# Table of mean nearest-neighbour distance, longitudinal speed of sound and elastic constant C44 for crystals of space group I4/mmm

For 11 crystals of space group I4/mmm, the mean nearest-neighbour distance, longitudinal speed of sound and elastic constant C44 were calculated with SevenNet-0, using SevenNet. The results are given in the table below.

| crystal | mean nearest-neighbour distance (Å) | longitudinal speed of sound (km/s) | C44 (GPa) |
|---|---|---|---|
| Mg2Ag | 2.88 | 4.1 | 26.83 |
| Ge3Te2Se | 2.87 | 4.1 | 12.50 |
| Sr4P2O | 2.70 | 4.7 | 26.96 |
| ThRu2Ge2 | 2.63 | 4.2 | 17.08 |
| Mg5SeS4 | 2.59 | 6.3 | 41.38 |
| CoNi8 | 2.48 | 6.1 | 113.66 |
| Sr2Ti2P2OF2 | 2.34 | 5.6 | 39.53 |
| Ba3Zr2O7 | 2.29 | 5.8 | 52.63 |
| Sr2TiN2F2 | 2.25 | 5.6 | 22.74 |
| CaLa2Cu2O6 | 2.12 | 5.4 | 19.37 |
| K2ZnH4 | 2.10 | 4.4 | 19.40 |

The elastic constant C44 ranges from 12.50 GPa for Ge3Te2Se to 113.66 GPa for CoNi8. As a general tendency, the longitudinal speed of sound is higher where the elastic constant C44 is higher. The tendency does not hold for every pair. For Mg2Ag, the elastic constant C44 is higher than for CaLa2Cu2O6 (26.83 GPa and 19.37 GPa), but the longitudinal speed of sound is lower (4.1 km/s and 5.4 km/s).